Heat capacity at 300 K and volume per atom of crystals that contain boron

This table shows the heat capacity at 300 K and volume per atom of 7 crystals that contain boron. None of the values is measured: all were calculated in VASP 6.6.1 with PBEsol.

```
crystal,structure,isobaric heat capacity at 300 K (J/(K·mol of atoms)),volume per atom (Å³)
Sc2ZrB6,R-3m,16,9.936
Mg2HfB6,R-3m,16,9.599
Ta2NbB6,R-3m,17,9.066
CuBSe2,I-42d,21,16.606
InBAs2,P-4m2,22,20.079
LaRu3B2,P6/mmm,22,13.296
Sc3TlB,Pm-3m,23,19.909
```

If we compare the volume per atom with the heat capacity at 300 K, we see a general tendency for a larger volume per atom to come with a higher heat capacity at 300 K. The tendency is not without exceptions. Compare Sc2ZrB6 with Ta2NbB6: the volume per atom of Sc2ZrB6, 9.936 Å³, is larger than the 9.066 Å³ of Ta2NbB6, and yet the heat capacity at 300 K of Sc2ZrB6, 16 J/(K·mol of atoms), is lower than that of Ta2NbB6, 17 J/(K·mol of atoms). The volume per atom of InBAs2, 20.079 Å³, is the largest in the table, while that of Ta2NbB6, 9.066 Å³, is the smallest.